# Calculated net spin moment per atom and bulk modulus, crystals of four elements

The table lists net spin moment per atom and bulk modulus for 8 crystals of four elements. We compute all values with PBEsol in the unnamed code.

```
crystal       structure  net moment per atom (μB)  bulk modulus (GPa)
Mn3Cd2Re3Ge4       Cmmm                      0.62                 145
EuAl2GaAs          P3m1                      1.38                  59
FeSO4F             C2/c                      0.71                  53
SrMnSO6            P312                      0.33                 129
Sr4MnPdO6          C2/m                      0.31                 107
Sr3Ti2RuO9        P-3m1                      0.13                 190
Ba2TaRuO6        P4/mmm                      0.09                 183
VTl2CS            P-6m2                      0.16                  80
```

The net spin moment per atom is largest for EuAl2GaAs (1.38 μB) and smallest for Ba2TaRuO6 (0.09 μB). The table shows the bulk modulus mostly running against the net spin moment per atom: larger net spin moment per atom, lower bulk modulus.

Not every pair follows the pattern. For Mn3Cd2Re3Ge4 and VTl2CS, the net spin moments per atom are 0.62 μB and 0.16 μB, so Mn3Cd2Re3Ge4 has the larger net spin moment per atom, yet the bulk moduli are 145 GPa and 80 GPa, and the bulk modulus of Mn3Cd2Re3Ge4 is the higher one. For the 5 entries that contain oxygen, the mean net spin moment per atom comes to 0.31 μB. The other entries give 0.72 μB.